The table below lists the effective hole mass and band gap of 6 crystals of two elements, as calculated with PW91 in FLEUR. All structures used here had been relaxed beforehand, with r2SCAN. It should be kept in mind that the mean atomic mass depends only on the formula and is not a computed result.

```
crystal	mean atomic mass (u)	hole mass (mₑ)	band gap (eV)
BaS (rock salt)	84.7	0.6	2.24
Li2Te (antifluorite)	47.2	0.5	2.51
ZnS (wurtzite)	48.7	0.4	2.18
CdS (wurtzite)	72.2	0.3	1.13
AlSb (zinc blende)	74.4	0.2	1.25
PbS (rock salt)	119.6	0.1	0.43
```

As a rule, though not without exceptions, the band gap is larger for those crystals whose effective hole mass is larger. The trend does not hold for BaS and Li2Te: although BaS has the larger effective hole mass of the two (0.6 mₑ against 0.5 mₑ), its band gap of 2.24 eV is smaller than the 2.51 eV of Li2Te. Of the crystals listed, Li2Te has the largest band gap (2.51 eV), while PbS has the smallest band gap (0.43 eV).